Computed volume per atom, formation energy, band gap and density of selected crystals that contain niobium

The table below gives the volume per atom, formation energy, band gap and density of 14 crystals that contain niobium, all calculated with BLYP in SIESTA.

| crystal | structure | volume per atom (Å³) | formation energy (eV/atom) | band gap (eV) | density (g/cm³) |
|---|---|---|---|---|---|
| Nb2O5 | Pbam | 18.11 | -2.84 | 2.3 | 3.48 |
| Ca2ScNbO6 | P4/mmm | 13.52 | -3.24 | 1.3 | 3.86 |
| Ca2NbSbO6 | P4/mmm | 14.92 | -2.36 | 0.0 | 4.35 |
| Na2TaNbO6 | C2 | 14.42 | -2.74 | 3.7 | 4.79 |
| NaLiTaNbO6 | C2 | 13.82 | -2.77 | 3.7 | 4.80 |
| Li2TaNbO6 | C2 | 13.12 | -2.80 | 3.6 | 4.86 |
| Nb2O5 | C2/c | 12.89 | -2.93 | 2.3 | 4.89 |
| Ca2NbBiO6 | P4/mmm | 15.89 | -2.25 | 0.0 | 4.99 |
| Sr2NbSnO6 | P4/mmm | 14.75 | -2.70 | 0.0 | 5.44 |
| Nb6CN2 | P-31m | 14.29 | -0.86 | 0.0 | 7.71 |
| Nb3Ga | Pm-3n | 18.17 | -0.10 | 0.0 | 7.96 |
| HfNb2Pb3O9 | Cmmm | 14.43 | -2.33 | 0.0 | 8.67 |
| Ta2Nb3VN6 | P3 | 11.70 | -1.28 | 0.0 | 9.17 |
| Ti3TaNbRu5 | Pm | 15.80 | -0.60 | 0.0 | 9.70 |

At one end of the range stands Ti3TaNbRu5, with a density of 9.70 g/cm³. At the other stands Nb2O5 (Pbam), with 3.48 g/cm³. A higher formation energy generally goes with a higher density in this table, with some exceptions. The tendency does not hold for Ca2NbSbO6 and Nb2O5 (C2/c). With a formation energy of -2.36 eV/atom, Ca2NbSbO6 exceeds Nb2O5 (C2/c) (-2.93 eV/atom), while its density of 4.35 g/cm³ is lower than the 4.89 g/cm³ of Nb2O5 (C2/c). Averaged over the 10 crystals that contain oxygen, the density is 5.01 g/cm³. The remaining crystals average 8.63 g/cm³. With a formation energy of -2.36 eV/atom, Ca2NbSbO6 nearly matches HfNb2Pb3O9 (-2.33 eV/atom). Its density of 4.35 g/cm³, however, is clearly different from the 8.67 g/cm³ of HfNb2Pb3O9.